For 10 films that contain niobium we compute the work function and mean nearest-neighbour distance with PBEsol in Quantum ESPRESSO. The table gives the values.

| crystal | crystal structure | film | work function (eV) | mean nearest-neighbour distance (Å) |
|---|---|---|---|---|
| ZrNb3(010) | Cmmm | 9.6 Å | 4.41 | 2.809 |
| Ta2Nb3Mo4(10-10) | – | 12 Å, Ta at the surface | 3.88 | 2.674 |
| TiNbCu2(100) | P2/m | 4.8 Å | 4.14 | 2.606 |
| NbAs(110) | I4_1md | 7.3 Å | 4.12 | 2.535 |
| ZrNb3N4(10-10) | – | 10 Å, Zr at the surface | 3.52 | 2.166 |
| TaNb3N4(100) | Imm2 | 7.3 Å | 4.23 | 2.129 |
| TaNbC(11-20) | P3m1 | 6.2 Å | 3.56 | 2.103 |
| Nb4C3(11-20) | R-3m | 7.8 Å | 3.71 | 2.095 |
| TaNbN2(100) | Imm2 | 7.2 Å | 4.80 | 2.094 |
| NbVN2(11-20) | P3m1 | 7.7 Å | 3.89 | 1.891 |

The mean nearest-neighbour distance is largest for ZrNb3(010), at 2.809 Å, and smallest for NbVN2(11-20), at 1.891 Å. The work function does not follow the mean nearest-neighbour distance in any clear way across these crystals. The mean nearest-neighbour distance barely separates Nb4C3(11-20) (2.095 Å) from TaNbN2(100) (2.094 Å), while the work function does: 3.71 eV against 4.80 eV.